Calculated with SevenNet-l3i5 in SevenNet, the mean nearest-neighbour distance and density of 13 crystals of space group P-4m2 are collected in the table below. Mean atomic masses in the table follow directly from the formulas and are not results of the calculations.

```
crystal,mean atomic mass (u),mean nearest-neighbour distance (Å),density (g/cm³)
Ca6As2Br3Cl3,52.60,2.8917,3.0
AlBN2,16.45,1.7029,3.3
Li2VCoP2,30.95,2.4040,3.7
GaInP2,61.62,2.4494,4.3
YNbS2O2,46.32,2.3117,4.6
Zn2TeSe,84.33,2.5565,5.3
In4Sb3As,112.44,2.8105,5.4
ZnCuO2,40.23,1.9885,5.5
AgInTe2,119.47,2.8199,5.6
ZrGeO4,37.98,1.9750,5.7
Gd2I2NCl,102.96,2.8932,6.4
NiIrRu2Ge2,99.72,2.4844,11.7
NbGa2W5,143.94,2.5890,14.9
```

Where the mean nearest-neighbour distance is larger, the mean atomic mass is usually higher too. With a mean nearest-neighbour distance of 2.8917 Å, Ca6As2Br3Cl3 exceeds NiIrRu2Ge2 (2.4844 Å) in this respect, yet the mean atomic mass of Ca6As2Br3Cl3, 52.60 u, is lower than that of NiIrRu2Ge2, 99.72 u. Among these crystals, Gd2I2NCl has the largest mean nearest-neighbour distance, at 2.8932 Å, while AlBN2 has the smallest, at 1.7029 Å.